**Antimony-doped crystals that contain sulfur: maximum gap near the Fermi level, change in volume per atom and distance to the site's neighbours**

Using VASP 6.6.1 with r2SCAN+D3(BJ), we calculated the maximum gap near the Fermi level, change in volume per atom and distance to the site's neighbours of 15 antimony-doped crystals that contain sulfur. The table summarises these values.

```
crystal     crystal structure                      defect  max. gap near the Fermi level (eV)  change in volume (%)  mean distance to neighbours (Å)
W2SeS3                   P3m1  Sb-doped, cell of 36 atoms                                0.79                 0.799                            2.786
TiSnSe2S2                P3m1  Sb-doped, cell of 24 atoms                                0.32                 3.047                            2.637
W2Mo2Se3S5               P3m1  Sb-doped, cell of 36 atoms                                0.32                 1.575                            2.741
Hf2Se3S                    Pm  Sb-doped, cell of 24 atoms                                0.37                -0.031                            2.883
Mo2TeSeS2                P3m1  Sb-doped, cell of 24 atoms                                0.25                 0.886                            2.743
BiS2                     C2/m  Sb-doped, cell of 36 atoms                                1.32                -0.122                            2.710
W2Se3S                   P3m1  Sb-doped, cell of 24 atoms                                0.34                 4.248                            2.610
ZrHfS4                   P2/m  Sb-doped, cell of 24 atoms                                0.90                 0.974                            2.586
MoSeS                  P6_3mc  Sb-doped, cell of 24 atoms                                0.59                 1.640                            2.714
GeSeS                    P3m1  Sb-doped, cell of 27 atoms                                0.30                 2.501                            2.600
Bi2Te2S                  R-3m  Sb-doped, cell of 35 atoms                                0.43                -1.165                            2.982
Sn3Se4S2                   Cm  Sb-doped, cell of 27 atoms                                0.45                -0.659                            2.897
Al8Se7S                    Pm  Sb-doped, cell of 32 atoms                                1.13                 0.973                            2.624
In2SeS                     Pm  Sb-doped, cell of 32 atoms                                0.56                 1.559                            2.761
SnSeS                  P2_1/m  Sb-doped, cell of 24 atoms                                0.45                -1.039                            2.904
```

The largest distance to the site's neighbours in the table belongs to Sb-doped Bi2Te2S (2.982 Å). The smallest distance to the site's neighbours belongs to Sb-doped ZrHfS4 (2.586 Å). There is a general tendency for the change in volume per atom to be smaller in crystals whose distance to the site's neighbours is larger.

Compare Sb-doped TiSnSe2S2 with Sb-doped ZrHfS4. Although the distance to the site's neighbours of Sb-doped TiSnSe2S2 (2.637 Å) is larger than that of Sb-doped ZrHfS4 (2.586 Å), the change in volume per atom of Sb-doped TiSnSe2S2 (3.047 %) is larger than that of Sb-doped ZrHfS4 (0.974 %). Although Sb-doped W2Se3S and Sb-doped Al8Se7S share nearly the same distance to the site's neighbours, 2.610 Å and 2.624 Å, they differ clearly in change in volume per atom, which is 4.248 % for Sb-doped W2Se3S and 0.973 % for Sb-doped Al8Se7S.